This table holds calculated density and volume per atom for 7 crystals of three elements. The method was SevenNet-0, run in SevenNet. The column of mean atomic mass is not output of the calculations. It is taken from the formula.

| crystal | density (g/cm³) | mean atomic mass (u) | volume per atom (Å³) |
|---|---|---|---|
| Co3NiCu (R3m) | 8.94 | 59.81 | 11.11 |
| Al8CoCu3 (C2) | 4.41 | 38.79 | 14.62 |
| Sn2TeO5 (C2/c) | 6.16 | 55.63 | 14.99 |
| ZrSi2O6 (C222) | 2.54 | 27.04 | 17.67 |
| LaAlSi (I4_1md) | 4.69 | 64.66 | 22.89 |
| K3Cu3As2 (R-3m) | 3.77 | 57.22 | 25.21 |
| Al2PBr (Pmn2_1) | 2.52 | 41.21 | 27.13 |

The volume per atom tends to fall as the density rises. It is mostly smaller where the density is higher. Sn2TeO5 is an exception. Its density is higher than that of Al8CoCu3, 6.16 g/cm³ against 4.41 g/cm³. Yet its volume per atom is larger, 14.99 Å³ against 14.62 Å³. The larger volume per atom belongs to Sn2TeO5. So does the higher density. Heavier atoms explain this: 55.63 u on average for Sn2TeO5, 38.79 u for Al8CoCu3. Density equals mean atomic mass over volume per atom. With 2.54 g/cm³ and 2.52 g/cm³, the density of ZrSi2O6 and Al2PBr is nearly the same. The volume per atom of ZrSi2O6 is 17.67 Å³, that of Al2PBr is 27.13 Å³. The volume per atom ranges from 11.11 Å³ for Co3NiCu to 27.13 Å³ for Al2PBr.